Table of lattice parameter a and longitudinal speed of sound for crystals with the fluorite structure

The table lists lattice parameter a and longitudinal speed of sound for 13 crystals with the fluorite structure. I calculated every value with PET-MAD-S 1.6, running UPET.

```
crystal  a (Å)  longitudinal speed of sound (km/s)
MoH2     4.393                                 6.8
SbO2     5.276                                 6.7
YH2      5.214                                 5.6
BiO2     5.461                                 4.6
LaH2     5.673                                 4.4
SrCl2    6.988                                 4.4
BaCl2    7.340                                 3.7
AuGe2    6.263                                 3.6
SnH2     5.340                                 3.6
LiGa2    5.872                                 3.3
PtSn2    6.479                                 3.2
PtPb2    6.768                                 2.8
BaI2     8.297                                 2.6
```

Broadly speaking, a crystal with a larger lattice parameter a has a lower longitudinal speed of sound, but the pattern is not strict. SrCl2 and LiGa2 go the other way. The lattice parameter a is 6.988 Å for SrCl2 and 5.872 Å for LiGa2, so larger for SrCl2, but the longitudinal speed of sound of SrCl2 is higher, 4.4 km/s against 3.3 km/s.

The same goes for BaCl2 compared with PtSn2. Its lattice parameter a is larger, 7.340 Å versus 6.479 Å, but its longitudinal speed of sound, at 3.7 km/s, is higher than the 3.2 km/s of PtSn2. Although SbO2 and SnH2 are nearly matched in lattice parameter a (5.276 Å and 5.340 Å), their longitudinal speed of sound is quite different, 6.7 km/s for SbO2 and 3.6 km/s for SnH2. The 4 crystals that contain hydrogen have a mean lattice parameter a of 5.155 Å, and the others one of 6.527 Å.